This table gives calculated values of density, band gap and mean nearest-neighbour distance for 17 crystals that contain gallium. The calculations were done with LDA in CP2K 2026.2. Bear in mind that the mean atomic mass needs no calculation of this kind, since it comes straight from the formula.

```
crystal             density (g/cm³)  mean atomic mass (u)  band gap (eV)  mean nearest-neighbour distance (Å)
Ga4Sb3As (P3m1)                5.66                  89.9          0.000                                 2.55
GaInSb2 (F-43m)                5.77                 107.0          0.000                                 2.68
GaInBiAs (R3m)                 6.70                 117.1          0.000                                 2.55
Al2Ga2AsN3 (Cm)                4.90                  38.8          0.000                                 1.98
Ga3InAs2N2 (P3m1)              6.02                  62.7          0.000                                 2.15
AlGaInBiSb4 (I-4)              5.75                 113.4          0.000                                 2.72
LaGa2Ni (Cmmm)                 7.47                  84.3          0.000                                 2.58
GaInAsP (Cm)                   5.12                  72.6          0.346                                 2.42
GaN (rock salt)                7.49                  41.9          0.362                                 2.10
Ga3InCu4O8 (P-3m1)             6.44                  44.1          0.536                                 1.88
Ga3InP4 (P3m1)                 4.44                  56.0          0.652                                 2.36
Ga2CdTe4 (I-4)                 5.88                 108.9          1.079                                 2.64
Sc3GaN4 (P-6m2)                4.38                  32.6          1.254                                 2.08
YScGa2N4 (P2/m)                6.31                  41.2          1.344                                 2.17
GaS (P-6m2)                    4.11                  50.9          1.348                                 2.31
GaAlN2 (Pmma)                  3.51                  31.2          1.671                                 1.79
Al2GaInN4 (P-4m2)              5.28                  36.8          1.909                                 1.93
```

The band gap and the mean atomic mass tend to move in opposite directions in this table, although not without exception. Not every pair follows this. The mean atomic mass of Ga2CdTe4 (108.9 u) is higher than that of Al2Ga2AsN3 (38.8 u), even though Ga2CdTe4 has a larger band gap, 1.079 eV against 0.000 eV. Splitting the table in two is useful here: the 5 crystals that contain arsenic average 0.069 eV in band gap, and the others average 0.846 eV. With LDA, calculated band gaps usually come out smaller than the measured values.